## Table of films with (110) faces with minimum direct gap, ionisation energy and electron affinity

The table lists minimum direct gap, ionisation energy and electron affinity for 7 films with (110) faces. I calculated all values with HSE06@PBE in GPAW 26.7.0. All structures had been relaxed with r2SCAN first.

| crystal | crystal structure | film | minimum direct gap (eV) | ionisation energy (eV) | electron affinity (eV) |
|---|---|---|---|---|---|
| GaAs(110) | zinc blende | 14.3 Å | 1.59 | 5.257 | 3.89 |
| BeSiAs2(110) | I-42d | 15.1 Å | 1.73 | 5.505 | 4.47 |
| BeS(110) | zinc blende | 5.2 Å | 3.65 | 7.208 | 3.88 |
| BN(110) | zinc blende | 7.6 Å | 4.66 | 7.490 | 3.55 |
| Si2N2O(110) | Cmc2_1 | 9.4 Å | 5.39 | 7.641 | 2.47 |
| Nb2O5(110) | C2/m | 11.0 Å | 4.46 | 7.842 | 3.56 |
| SnSiO4(110) | C222_1 | 10.2 Å | 4.58 | 9.703 | 5.36 |

A higher ionisation energy tends to go with a larger minimum direct gap, though not in every case. Compare Nb2O5(110) and BN(110). The ionisation energy of Nb2O5(110) is higher (7.842 eV against 7.490 eV), but its minimum direct gap, 4.46 eV, is smaller than that of BN(110), 4.66 eV. I also find SnSiO4(110) and Si2N2O(110) out of line. With 9.703 eV for SnSiO4(110) and 7.641 eV for Si2N2O(110), SnSiO4(110) has the higher ionisation energy. Its minimum direct gap, 4.58 eV, is still smaller than that of Si2N2O(110), 5.39 eV. 3 crystals contain oxygen. Their minimum direct gap averages 4.81 eV, against 2.91 eV for the remaining ones.